Here are 9 crystals of space group Pmm2. The columns show formation energy and maximum atomic spin moment. These are calculated values. The method is PBE, and the program is VASP 6.6.1. The mean atomic mass is known from the formula alone. The calculations do not produce it.

```
crystal       formation energy (eV/atom)  mean atomic mass (u)  max. spin moment of an atom (μB)
TiNb3Ni12                          −0.33                 64.43                              0.00
La4Ni3Sn8                          −0.66                112.09                              0.00
Fe3Ni5                             −0.03                 57.62                              2.67
Cd3FeAg12                           0.05                105.47                              3.07
Co5Ni3Si2Ge2                       −0.30                 56.01                              0.29
Ba3FeHg10                          −0.29                176.70                              2.53
MnFe2Pd7Pt2                        −0.17                108.48                              3.85
Co5Pd3Si2Ge2                       −0.27                 67.95                              0.63
V3CrNi10Pt2                        −0.23                 73.87                              1.77
```

Split the table into two groups. The 4 crystals that contain iron have a mean maximum atomic spin moment of 3.03 μB. The rest average 0.54 μB. A higher formation energy mostly goes with a larger maximum atomic spin moment. The link is not strict. An exception is Fe3Ni5 compared with MnFe2Pd7Pt2. Its formation energy is higher: −0.03 eV/atom versus −0.17 eV/atom. Its maximum atomic spin moment is smaller: 2.67 μB versus 3.85 μB.